### Table of density and volume per atom for crystals that contain technetium

This log entry collects the density and volume per atom of 6 crystals that contain technetium, calculated at the PBE level in CP2K. Mean atomic mass comes from the chemical formula, not from the calculations.

```
crystal    structure  density (g/cm³)  volume per atom (Å³)  mean atomic mass (u)
TcO2        P4_2/mnm             6.61                10.870                  43.0
TcO2        I4_1/amd             5.68                12.670                  43.0
TcO2          P2_1/c             6.61                10.883                  43.0
CsGaTc2O6     P4/mmm             5.98                13.724                  49.3
TcO3       ReO3 type             4.52                13.403                  36.2
TcO2        fluorite             7.43                 9.676                  43.0
```

Of all entries, CsGaTc2O6 comes out with the largest volume per atom (13.724 Å³) and TcO2 (fluorite) with the smallest volume per atom (9.676 Å³). Crystals with a larger volume per atom tend to have a lower density, though not in every case. Not every pair follows the tendency. The volume per atom of CsGaTc2O6 is larger than that of TcO2 (I4_1/amd) (13.724 Å³ versus 12.670 Å³), while its density of 5.98 g/cm³ is higher than the 5.68 g/cm³ of TcO2 (I4_1/amd). Heavier atoms explain it: the mean atomic mass is 49.3 u for CsGaTc2O6 and 43.0 u for TcO2 (I4_1/amd). With density equal to mean atomic mass over volume per atom, this makes CsGaTc2O6 the denser crystal in spite of its larger volume per atom.